For 14 crystals of three elements, the density of states near the Fermi level and maximum atomic spin moment were calculated with LDA using Quantum ESPRESSO. The results are given below. The calculations used structures previously relaxed with rev-vdW-DF2.

```
crystal   structure  DOS within 0.2 eV of the Fermi level (states/eV per atom)  max. spin moment of an atom (μB)
ReWSe4        P-6m2                                                       0.63                              0.00
ReWS4         P-6m2                                                       0.62                              0.02
ZrTiCl6       P-31m                                                       0.56                              0.42
ReSnS4         P3m1                                                       0.49                              0.54
MoSbF         P-6m2                                                       0.82                              1.28
MoBiF         P-6m2                                                       0.81                              1.34
LiFeH4         Cmmm                                                       0.42                              1.42
FeAgH4         Cmmm                                                       0.51                              1.54
MnPTe3         C2/m                                                       0.47                              2.38
CoH2O2        P-3m1                                                       0.90                              2.50
CrRuCl6          R3                                                       0.81                              2.55
Cr2SbTe2   P6_3/mmc                                                       0.41                              2.70
FeClO          Pmmn                                                       1.08                              3.04
Ga2FeS4       P-3m1                                                       0.59                              3.17
```

Within this set, the maximum atomic spin moment does not follow the density of states near the Fermi level in any clear way. Crystals that contain chlorine, 3 in number, average a density of states near the Fermi level of 0.82 states/eV per atom. The rest average 0.61 states/eV per atom. The density of states near the Fermi level of MoSbF (0.82 states/eV per atom) is close to that of CrRuCl6 (0.81 states/eV per atom), whereas the maximum atomic spin moment differs markedly, at 1.28 μB and 2.55 μB.